For 20 crystals that contain magnesium the table gives band gap, volume per atom and bulk modulus, each value calculated at the PBEsol level with the unnamed code.

| crystal | structure | band gap (eV) | volume per atom (Å³) | bulk modulus (GPa) |
|---|---|---|---|---|
| CaMgSe2 | C2/m | 2.07 | 27.5 | 44 |
| MgCd2HgSe4 | I-42m | 0.60 | 27.8 | 50 |
| MgZnSi2O6 | R3 | 4.57 | 8.9 | 199 |
| MgNi2Te3 | P6_322 | 0.00 | 20.1 | 82 |
| Mg6Se5S | R3 | 2.59 | 25.5 | 49 |
| MgGeSe3 | R-3 | 0.00 | 22.2 | 61 |
| Mg6TeSeS4 | P3m1 | 1.16 | 24.7 | 51 |
| Mg2Zn2CdTe5 | Imm2 | 1.37 | 31.3 | 42 |
| Mg2Ni3N | R-3m | 0.00 | 11.4 | 143 |
| MgZnGeSnO6 | R3 | 2.35 | 10.6 | 156 |
| Mg3ZnSiSnO8 | R3m | 2.25 | 10.5 | 161 |
| Mg2Cd3Se5 | I-4m2 | 1.20 | 27.3 | 50 |
| Mg2GeO4 | I-42d | 3.26 | 12.1 | 67 |
| MgMnCu4Si2S8 | Pm | 0.81 | 18.0 | 85 |
| MgZn3SiSnO8 | R3m | 1.57 | 10.6 | 170 |
| LiMg | CsCl type | 0.00 | 19.9 | 26 |
| Mg3Ni3As4 | P-43m | 0.00 | 18.0 | 89 |
| Mg6TeSe5 | C2/m | 1.36 | 21.2 | 61 |
| MgCd4Te3Se2 | R3m | 0.26 | 31.4 | 44 |
| MgHg2Te3 | P3m1 | 0.00 | 34.1 | 40 |

Of all the crystals here, the volume per atom is largest for MgHg2Te3 (34.1 Å³) and smallest for MgZnSi2O6 (8.9 Å³). Looking across the table, a larger volume per atom tends to come with a lower bulk modulus. An exception is MgCd2HgSe4: its volume per atom is larger than that of LiMg (27.8 Å³ against 19.9 Å³), yet its bulk modulus is higher (50 GPa against 26 GPa).